**Computed volume per atom, density of states near the Fermi level and density for a set of crystals of three elements**

Listed here are 6 crystals of three elements together with their volume per atom, density of states near the Fermi level and density, as calculated in VASP 6.6.1 at the PBEsol level. No calculation is needed for the mean atomic mass, which is determined by the formula.

```
crystal   structure  mean atomic mass (u)  volume per atom (Å³)  DOS within 0.2 eV of the Fermi level (states/eV per atom)  density (g/cm³)
Li2InPd       F-43m                    59                15.703                                                        0.4            6.216
TiTaC         P-3m1                    80                13.193                                                        0.9           10.104
Nb6GaIn        Pm-3                    93                17.457                                                        1.4            8.822
SrPd2Sb2     I4/mmm                   109                23.174                                                        0.4            7.796
TaW2Mo2        C2/m                   148                15.898                                                        0.4           15.470
HfPt2Sn     Heusler                   172                17.714                                                        0.5           16.109
```

As a rule, though not always, a higher mean atomic mass comes with a larger volume per atom. TiTaC and Li2InPd run against this trend. The mean atomic mass of TiTaC is higher (80 u versus 59 u), while its volume per atom is smaller (13.193 Å³ versus 15.703 Å³). The largest volume per atom here belongs to SrPd2Sb2 (23.174 Å³), and the smallest to TiTaC (13.193 Å³).